# Computed Poisson's ratio and Debye temperature of crystals that contain zinc

Let's look at 13 crystals that contain zinc. We use LAMMPS with Stillinger-Weber to calculate their Poisson's ratio and Debye temperature, and the table sums them up.

<table>
<tr><th>crystal</th><th>Poisson's ratio</th><th>elastic Debye temperature (K)</th></tr>
<tr><td>ZnHg2Te2S (P3m1)</td><td>0.35</td><td>170.18</td></tr>
<tr><td>Zn4TeSe2S (Pm)</td><td>0.31</td><td>301.39</td></tr>
<tr><td>Zn7HgTe7Se (Pm)</td><td>0.33</td><td>209.26</td></tr>
<tr><td>Zn2HgTe3 (P3m1)</td><td>0.34</td><td>178.38</td></tr>
<tr><td>Zn3CdSeS3 (Amm2)</td><td>0.30</td><td>334.98</td></tr>
<tr><td>Zn4TeSeS2 (P-42m)</td><td>0.31</td><td>314.24</td></tr>
<tr><td>ZnHgSe2 (Pna2_1)</td><td>0.33</td><td>205.25</td></tr>
<tr><td>ZnCd3TeSe2S (Pm)</td><td>0.28</td><td>258.27</td></tr>
<tr><td>Zn8Cd2TeSe4S5 (Pm)</td><td>0.31</td><td>307.73</td></tr>
<tr><td>Zn7Se6S (Imm2)</td><td>0.31</td><td>283.46</td></tr>
<tr><td>ZnCd3Se4 (Pc)</td><td>0.27</td><td>261.93</td></tr>
<tr><td>ZnCdHgSe3 (Cm)</td><td>0.30</td><td>220.94</td></tr>
<tr><td>Zn2CdHg3Te3S3 (Cm)</td><td>0.33</td><td>209.39</td></tr>
</table>

Of all these crystals, ZnHg2Te2S shows the lowest Debye temperature at 170.18 K, while Zn3CdSeS3 reaches 334.98 K, the highest Debye temperature here. The table shows a clear tendency. Crystals whose Debye temperature is higher mostly have a Poisson's ratio that is lower. Zn4TeSeS2 breaks this: its Debye temperature is 314.24 K against 258.27 K for ZnCd3TeSe2S, so it has the higher Debye temperature, yet its Poisson's ratio of 0.31 is higher than the 0.28 of ZnCd3TeSe2S. We get a mean Debye temperature of 198.90 K for the 6 crystals that contain mercury and 294.57 K for all the others.